**Calculated mean nearest-neighbour distance and density of crystals that contain thorium**

The following data cover 17 crystals that contain thorium. Their mean nearest-neighbour distance and density were calculated with r2SCAN+D3(BJ)-ATM, using the unnamed code.

| crystal | mean nearest-neighbour distance (Å) | density (g/cm³) |
|---|---|---|
| ThBi (CsCl type) | 3.40 | 12.140 |
| Th2Tl (I4/mcm) | 3.24 | 11.994 |
| Th2Ag (I4/mcm) | 3.10 | 11.449 |
| ThAs (CsCl type) | 3.15 | 10.607 |
| Th2In (I4/mcm) | 3.21 | 10.537 |
| Th5Sb3 (P6_3/mcm) | 3.18 | 10.411 |
| ThSb (CsCl type) | 3.33 | 10.313 |
| ThSn (CsCl type) | 3.35 | 10.098 |
| ThO2 (fluorite) | 2.42 | 10.026 |
| ThP (CsCl type) | 3.07 | 9.818 |
| Th2Al (I4/mcm) | 3.08 | 9.764 |
| ThGaSi (I-4m2) | 2.65 | 8.627 |
| ThCu2Si2 (I4/mmm) | 2.54 | 8.434 |
| ThGeO4 (I4_1/a) | 1.87 | 8.031 |
| ThSiO4 (I4_1/amd) | 1.76 | 6.686 |
| ThLuAl6 (P-6m2) | 2.82 | 5.976 |
| ThCl4 (I4_1/amd) | 2.73 | 4.558 |

The mean nearest-neighbour distance ranges from 1.76 Å for ThSiO4 to 3.40 Å for ThBi. There is a general tendency for a larger mean nearest-neighbour distance to be accompanied by a higher density. The tendency does not hold for ThSn and Th2Ag. Here the crystal with the larger mean nearest-neighbour distance, ThSn (3.35 Å against 3.10 Å), has the lower density (10.098 g/cm³ against 11.449 g/cm³). The mean nearest-neighbour distance grows with every step down the group, as the series ThP 3.07 Å, ThAs 3.15 Å, ThSb 3.33 Å, ThBi 3.40 Å shows.